Computed formation energy, density and mean nearest-neighbour distance for crystals of two elements

The table lists formation energy, density and mean nearest-neighbour distance for 8 crystals of two elements, all computed with PET-OMat-S in UPET.

```
crystal             formation energy (eV/atom)  density (g/cm³)  mean nearest-neighbour distance (Å)
ZrPt (Cmcm)                            -1.1076            12.32                                 2.77
TiGe2 (I4/mmm)                         -0.2674             6.50                                 2.76
MgAg2 (C2/m)                           -0.1396             7.21                                 2.87
Ni3C (P6_322)                           0.0342             7.99                                 1.88
AgTe (zinc blende)                      0.0424             6.16                                 2.74
Ga3Ge2 (P4/mbm)                         0.1651             5.86                                 2.72
Si2Pb (P-6m2)                           0.3809             5.41                                 2.48
GeC (I-4m2)                             0.8547             5.60                                 1.92
```

At 2.87 Å, the mean nearest-neighbour distance of MgAg2 is the largest here. The mean nearest-neighbour distance of Ni3C, 1.88 Å, is the smallest. The mean nearest-neighbour distance and the formation energy tend to move in opposite directions: larger mean nearest-neighbour distance, lower formation energy.

Ga3Ge2 breaks the pattern relative to Ni3C, with a larger mean nearest-neighbour distance (2.72 Å vs 1.88 Å) but a higher formation energy (0.1651 eV/atom vs 0.0342 eV/atom). ZrPt and TiGe2 have nearly the same mean nearest-neighbour distance (2.77 Å, 2.76 Å) but clearly different formation energy: -1.1076 eV/atom vs -0.2674 eV/atom.